The values in the following table are the volumes per atom of 10 crystals that contain germanium. I obtained them from PBE+D3(BJ) calculations carried out in Quantum ESPRESSO 7.5. Unlike the other columns, the mean atomic mass comes from the formula and not from any calculation.

```
crystal	volume per atom (Å³)	mean atomic mass (u)
GeSeS (P3m1)	20.8	61.2
CaAl2Ge2 (P-3m1)	21.0	47.9
Hg2GeO4 (Fddd)	15.2	76.8
GeO2 (I4/m)	11.7	34.9
GeSnSe4 (C2/m)	23.9	84.5
Al2GePbO6 (P-3m1)	11.9	43.0
GeSe2 (P4_2/nmc)	24.9	76.9
GeSnF8 (C2/m)	13.3	34.3
ZnGeN2 (P-6m2)	12.9	41.5
CdGeI2O2 (Pmm2)	22.0	78.5
```

Of the crystals listed, GeSe2 has the largest volume per atom, 24.9 Å³, and GeO2 the smallest, 11.7 Å³. A larger volume per atom mostly goes with a higher mean atomic mass in this table. The mean atomic mass of CaAl2Ge2 is lower than that of Hg2GeO4 (47.9 u against 76.8 u), even though CaAl2Ge2 has the larger volume per atom (21.0 Å³ against 15.2 Å³).